**Results for crystals of space group Cmcm that contain oxygen: mean nearest-neighbour distance, net spin moment per atom and density**

I've put the mean nearest-neighbour distance, net spin moment per atom and density of 19 crystals of space group Cmcm that contain oxygen into the table below. The figures come from PBE calculations run in Quantum ESPRESSO. The mean atomic mass isn't a calculated result, of course: it follows directly from the formula.

```json
[
  {"crystal": "MgFe2O4", "mean nearest-neighbour distance (Å)": 2.00, "net moment per atom (μB)": 0.000, "density (g/cm³)": 4.80, "mean atomic mass (u)": 29},
  {"crystal": "MgCr2O4", "mean nearest-neighbour distance (Å)": 1.99, "net moment per atom (μB)": 0.000, "density (g/cm³)": 4.77, "mean atomic mass (u)": 27},
  {"crystal": "MgMn2O4", "mean nearest-neighbour distance (Å)": 1.94, "net moment per atom (μB)": 0.000, "density (g/cm³)": 4.80, "mean atomic mass (u)": 28},
  {"crystal": "SrIrO3", "mean nearest-neighbour distance (Å)": 2.13, "net moment per atom (μB)": 0.097, "density (g/cm³)": 8.64, "mean atomic mass (u)": 66},
  {"crystal": "CaIrO3", "mean nearest-neighbour distance (Å)": 2.09, "net moment per atom (μB)": 0.153, "density (g/cm³)": 8.00, "mean atomic mass (u)": 56},
  {"crystal": "TiVO4", "mean nearest-neighbour distance (Å)": 1.78, "net moment per atom (μB)": 0.157, "density (g/cm³)": 3.64, "mean atomic mass (u)": 27},
  {"crystal": "KLaCrO4", "mean nearest-neighbour distance (Å)": 2.10, "net moment per atom (μB)": 0.285, "density (g/cm³)": 5.24, "mean atomic mass (u)": 42},
  {"crystal": "LiVNiO4", "mean nearest-neighbour distance (Å)": 1.80, "net moment per atom (μB)": 0.286, "density (g/cm³)": 4.02, "mean atomic mass (u)": 26},
  {"crystal": "Ca3Mn2O7", "mean nearest-neighbour distance (Å)": 2.01, "net moment per atom (μB)": 0.500, "density (g/cm³)": 4.16, "mean atomic mass (u)": 29},
  {"crystal": "CrCoO4", "mean nearest-neighbour distance (Å)": 1.72, "net moment per atom (μB)": 0.500, "density (g/cm³)": 4.10, "mean atomic mass (u)": 29},
  {"crystal": "CoSO4", "mean nearest-neighbour distance (Å)": 1.58, "net moment per atom (μB)": 0.500, "density (g/cm³)": 3.70, "mean atomic mass (u)": 26},
  {"crystal": "VCrO4", "mean nearest-neighbour distance (Å)": 1.76, "net moment per atom (μB)": 0.500, "density (g/cm³)": 3.90, "mean atomic mass (u)": 28},
  {"crystal": "FeSO4", "mean nearest-neighbour distance (Å)": 1.58, "net moment per atom (μB)": 0.667, "density (g/cm³)": 3.47, "mean atomic mass (u)": 25},
  {"crystal": "CaCoSO", "mean nearest-neighbour distance (Å)": 2.17, "net moment per atom (μB)": 0.695, "density (g/cm³)": 3.94, "mean atomic mass (u)": 37},
  {"crystal": "BaCoSeO", "mean nearest-neighbour distance (Å)": 2.31, "net moment per atom (μB)": 0.750, "density (g/cm³)": 5.81, "mean atomic mass (u)": 73},
  {"crystal": "MnSeO4", "mean nearest-neighbour distance (Å)": 1.74, "net moment per atom (μB)": 0.833, "density (g/cm³)": 3.98, "mean atomic mass (u)": 33},
  {"crystal": "MnSO4", "mean nearest-neighbour distance (Å)": 1.59, "net moment per atom (μB)": 0.833, "density (g/cm³)": 3.30, "mean atomic mass (u)": 25},
  {"crystal": "CaFeSO", "mean nearest-neighbour distance (Å)": 2.20, "net moment per atom (μB)": 0.999, "density (g/cm³)": 3.70, "mean atomic mass (u)": 36},
  {"crystal": "TiFe2O5", "mean nearest-neighbour distance (Å)": 1.93, "net moment per atom (μB)": 1.243, "density (g/cm³)": 4.20, "mean atomic mass (u)": 30}
]
```

In most cases a higher mean atomic mass goes with a larger mean nearest-neighbour distance, although there are exceptions. MnSeO4 has a higher mean atomic mass than MgCr2O4 (33 u against 27 u), but its mean nearest-neighbour distance, 1.74 Å, is smaller than that of MgCr2O4, 1.99 Å. Measured volumes are usually a little smaller than those from PBE, which means its densities run slightly low.